The table below lists the formation energy and longitudinal speed of sound of 8 crystals of two elements, which I calculated with LAK in VASP 6.6.1.

```
crystal,structure,formation energy (eV/atom),longitudinal speed of sound (km/s)
GeTe,NiAs type,0.171,3.754
GeTe,rock salt,0.114,4.019
FeSi,CsCl type,0.049,7.981
Mg3As2,P-3m1,-0.620,5.069
HfN,rock salt,-1.803,6.024
TiN,rock salt,-1.821,10.007
ZrN,rock salt,-1.831,8.015
ZrO2,fluorite,-3.762,8.056
```

The longitudinal speed of sound and the formation energy tended to move in opposite directions: where the longitudinal speed of sound was higher, the formation energy was mostly lower. One exception was FeSi: its longitudinal speed of sound was higher than that of Mg3As2 (7.981 km/s against 5.069 km/s), yet its formation energy was higher (0.049 eV/atom against -0.620 eV/atom).